**Crystals of space group I4/m that contain scandium: computed minimum optical phonon frequency and lattice parameter a**

This memo covers 7 crystals of space group I4/m that contain scandium. For each one the table gives minimum optical phonon frequency and lattice parameter a, as calculated with PBEsol in VASP 6.6.1.

```
crystal,min. optical phonon at Γ (cm⁻¹),a (Å)
La2ScAlO6,-100,5.494
Sr2ScVO6,37,5.525
ScAu4,78,6.529
Sc4GaN5,100,7.002
ScAg4,108,6.523
Mg4Sc,153,6.929
Sc4InN5,166,7.140
```

The highest minimum optical phonon frequency in the table belongs to Sc4InN5, at 166 cm⁻¹, and the lowest to La2ScAlO6, at -100 cm⁻¹. In most cases a higher minimum optical phonon frequency goes along with a larger lattice parameter a. Compare ScAg4 with ScAu4: ScAg4 has the higher minimum optical phonon frequency, 108 cm⁻¹ against 78 cm⁻¹, and still its lattice parameter a is smaller, 6.523 Å against 6.529 Å. Please keep in mind that the phonon frequencies below use a minus sign for imaginary values. Even one imaginary frequency shows that the structure is unstable in this form.